Calculations with PBE0 in the unnamed code gave the band gaps listed here. The table holds 10 crystals of three elements. Note on the mass column: it is taken from the formula, not from the calculations.

| crystal | band gap (eV) | mean atomic mass (u) |
|---|---|---|
| ZnSnP2 (P-4m2) | 1.97 | 61.51 |
| CuInS2 (chalcopyrite) | 1.99 | 60.62 |
| GaIn3P4 (P-4m2) | 2.17 | 67.26 |
| Tl4HgI6 (P4/mnc) | 2.71 | 161.77 |
| LiInTe2 (chalcopyrite) | 2.99 | 94.24 |
| Mg3PN (Pm-3m) | 3.19 | 23.58 |
| LaAlO3 (R-3c) | 5.66 | 42.78 |
| NH4Br (P-43m) | 6.15 | 16.32 |
| HfSiO4 (I4_1/amd) | 8.04 | 45.10 |
| H4NF (P6_3mc) | 8.59 | 6.17 |

There is a tendency here. A higher mean atomic mass mostly means a smaller band gap. The tendency does not hold for Tl4HgI6 and ZnSnP2. The mean atomic mass is 161.77 u for Tl4HgI6 and 61.51 u for ZnSnP2. The band gap is 2.71 eV for Tl4HgI6 and 1.97 eV for ZnSnP2, so larger for Tl4HgI6. LiInTe2 versus CuInS2 is likewise an exception. Mean atomic mass: 94.24 u for LiInTe2, 60.62 u for CuInS2. So LiInTe2 has the higher mean atomic mass. Band gap: 2.99 eV for LiInTe2, 1.99 eV for CuInS2. So its band gap is larger. The largest band gap in the table belongs to H4NF. The smallest belongs to ZnSnP2.